Lattice parameter c, maximum zone-centre phonon frequency without LO shift and minimum optical phonon frequency of crystals with the hcp structure

The table below lists the lattice parameter c, maximum zone-centre phonon frequency without LO shift and minimum optical phonon frequency of 9 crystals with the hcp structure, calculated with PBEsol in SIESTA.

```
crystal	c (Å)	max. phonon at Γ, no LO shift (cm⁻¹)	min. optical phonon at Γ (cm⁻¹)
Sn	5.38	109.94	26.8
Zr	5.13	167.30	62.8
Mg	5.10	250.78	137.3
Sc	5.09	223.98	133.0
Li	4.97	332.36	135.9
Ag	4.72	187.34	75.9
Os	4.32	220.44	167.0
Ru	4.25	274.57	201.2
Ni	4.03	301.16	165.3
```

The minimum optical phonon frequency mostly falls as the lattice parameter c rises. Mg and Ag go against this: Mg has a lattice parameter c of 5.10 Å and Ag one of 4.72 Å, but the minimum optical phonon frequency is 137.3 cm⁻¹ for Mg and 75.9 cm⁻¹ for Ag, so that of Mg is higher. Zr and Mg have nearly the same lattice parameter c (5.13 Å and 5.10 Å) but clearly different minimum optical phonon frequencies (62.8 cm⁻¹ and 137.3 cm⁻¹).